Calculations with r2SCAN, performed in VASP, provide the minimum direct gap and volume per atom of the 15 crystals of space group Cm shown below.

| crystal | minimum direct gap (eV) | volume per atom (Å³) |
|---|---|---|
| Al3B5N8 | 3.837 | 7.5 |
| ScGaO3 | 3.527 | 11.3 |
| ScAl2B5N8 | 3.219 | 7.9 |
| MgTiO3 | 3.046 | 9.8 |
| ScIn3O6 | 2.596 | 13.0 |
| Ga3InO6 | 2.427 | 11.7 |
| Mg2GePbO4 | 2.019 | 13.3 |
| Sc2GaInN4 | 1.897 | 11.3 |
| Y2Sc3Al3N8 | 1.623 | 11.5 |
| ZnCdTe2 | 1.376 | 31.8 |
| Y3Sc2BN6 | 0.957 | 13.1 |
| AlGa2In2As5 | 0.688 | 24.9 |
| Al5BP3N3 | 0.631 | 13.9 |
| Cd5HgTe3Se3 | 0.311 | 32.1 |
| Ge2Sb2Se5 | 0.283 | 26.7 |

The largest volume per atom belongs to Cd5HgTe3Se3 (32.1 Å³), the smallest to Al3B5N8 (7.5 Å³). Across the table, the minimum direct gap is usually smaller where the volume per atom is larger. Compared with Sc2GaInN4, ScIn3O6 has a larger volume per atom (13.0 Å³ versus 11.3 Å³) but a larger minimum direct gap (2.596 eV versus 1.897 eV), contrary to the general pattern. With almost equal volume per atom values of 11.3 Å³ and 11.5 Å³, ScGaO3 and Y2Sc3Al3N8 nevertheless show distinctly different minimum direct gap values, 3.527 eV and 1.623 eV.